### Mean nearest-neighbour distance, density and formation energy of crystals that contain nickel from calculation

This table holds calculated values, not measured ones: the mean nearest-neighbour distance, density and formation energy of 12 crystals that contain nickel, obtained with r2SCAN in VASP. The column for mean atomic mass needs no calculation. It follows from the formula of each crystal.

| crystal | mean nearest-neighbour distance (Å) | density (g/cm³) | mean atomic mass (u) | formation energy (eV/atom) |
|---|---|---|---|---|
| ZnNiS4 (P2_1/c) | 2.1723 | 4.35 | 42.05 | -0.398 |
| LiNi6P4 (P-6m2) | 2.2628 | 6.32 | 43.91 | -0.577 |
| Co3NiRuSi10 (Cm) | 2.3039 | 5.25 | 41.16 | -0.390 |
| CoNi3Si2Ge2 (Pmm2) | 2.3329 | 7.54 | 54.56 | -0.235 |
| NiPdSi2 (P4mm) | 2.3537 | 7.16 | 55.32 | -0.386 |
| NiPt6IrSi8 (Cm) | 2.3860 | 11.70 | 102.88 | -0.691 |
| AlNi2 (P-3m1) | 2.4024 | 7.13 | 48.12 | -0.503 |
| Al3NiCu (P-3m1) | 2.4072 | 4.83 | 40.64 | -0.450 |
| NiCu2Ag (P4mm) | 2.5037 | 9.64 | 73.41 | 0.137 |
| NiCu9Pt2 (Cmmm) | 2.5244 | 11.66 | 85.06 | -0.091 |
| Al6NiPt2Ru3 (Cmmm) | 2.5530 | 9.48 | 76.16 | -0.920 |
| Zr4Ta2NiGe2 (Amm2) | 2.6953 | 9.30 | 103.42 | -0.436 |

The mean nearest-neighbour distance ranges from 2.1723 Å for ZnNiS4 to 2.6953 Å for Zr4Ta2NiGe2. A larger mean nearest-neighbour distance usually goes with a higher mean atomic mass here. Al3NiCu and CoNi3Si2Ge2 go against this: with 2.4072 Å against 2.3329 Å, Al3NiCu has the larger mean nearest-neighbour distance, while its mean atomic mass (40.64 u) is lower than that of CoNi3Si2Ge2 (54.56 u). Comparing NiCu2Ag with NiPt6IrSi8 gives another exception. With 2.5037 Å against 2.3860 Å, the mean nearest-neighbour distance of NiCu2Ag is larger, whereas its mean atomic mass is lower: 73.41 u against 102.88 u.